# Exercise: maximum atomic spin moment and formation energy of crystals of space group Cmmm that contain indium

Below are 10 crystals of space group Cmmm that contain indium. Their maximum atomic spin moment and formation energy were computed at the PBE level with VASP.

```
crystal,max. spin moment of an atom (μB),formation energy (eV/atom)
HfV6In6,0.75,0.111
La11Mn4Ga4In5,3.17,-0.299
Y11Mn4In9,3.15,-0.314
La9Y2In9Fe4,1.90,-0.319
Ca3In7Ni2,0.00,-0.325
La11In5Tl4Co4,0.00,-0.384
La11In9Co4,0.00,-0.419
La11In9Ni4,0.00,-0.514
Y11In9Ni4,0.00,-0.552
InCuF4,0.15,-1.933
```

Next we compare the maximum atomic spin moment with the formation energy. Crystals with a larger maximum atomic spin moment mostly have a higher formation energy as well. An exception to the trend: InCuF4 has a larger maximum atomic spin moment than Ca3In7Ni2 (0.15 μB against 0.00 μB), but a lower formation energy (-1.933 eV/atom against -0.325 eV/atom). For HfV6In6 the formation energy is 0.111 eV/atom, the highest value in the table. For InCuF4 it is -1.933 eV/atom, the lowest value.